Results for crystals of space group P-1: formation energy and band gap

I have now computed formation energy and band gap for 15 crystals of space group P-1 with PBEsol, running Quantum ESPRESSO, and the results are collected in the following table. The mean atomic mass column is taken from the formulas and not from any of the runs.

| crystal | formation energy (eV/atom) | band gap (eV) | mean atomic mass (u) |
|---|---|---|---|
| ZnCd3Se4O12 | -1.06 | 3.236 | 45.5 |
| ZrHfSn2O8 | -2.61 | 2.640 | 52.9 |
| BaCdAs2O7 | -1.67 | 2.627 | 46.5 |
| V2O5 | -2.31 | 1.845 | 26.0 |
| K4PbO4 | -1.32 | 1.829 | 47.5 |
| Na2ZrSe3 | -1.24 | 1.165 | 62.4 |
| Na2SnSe3 | -0.73 | 1.082 | 66.9 |
| Ca4ZrHf3Te12 | -1.07 | 0.175 | 115.9 |
| HfTaW2O8 | -2.44 | 0.000 | 71.3 |
| MgAl4 | 0.01 | 0.000 | 26.4 |
| Zn2NiCuS8 | -0.35 | 0.000 | 42.5 |
| HfCuF6 | -2.88 | 0.000 | 44.5 |
| LiMn3CrO8 | -1.84 | 0.000 | 27.1 |
| Ir2WMoO8 | -1.40 | 0.000 | 66.0 |
| Y4Al2Si4SnPb | -0.55 | 0.000 | 70.7 |

Knowing the formation energy of a crystal here tells me little about its band gap. ZnCd3Se4O12 and Ca4ZrHf3Te12 have nearly the same formation energy (-1.06 eV/atom and -1.07 eV/atom), yet their band gap differs clearly, at 3.236 eV against 0.175 eV.

I should add that these calculations say nothing about whether every one of these crystals can be made. Some exist only on paper.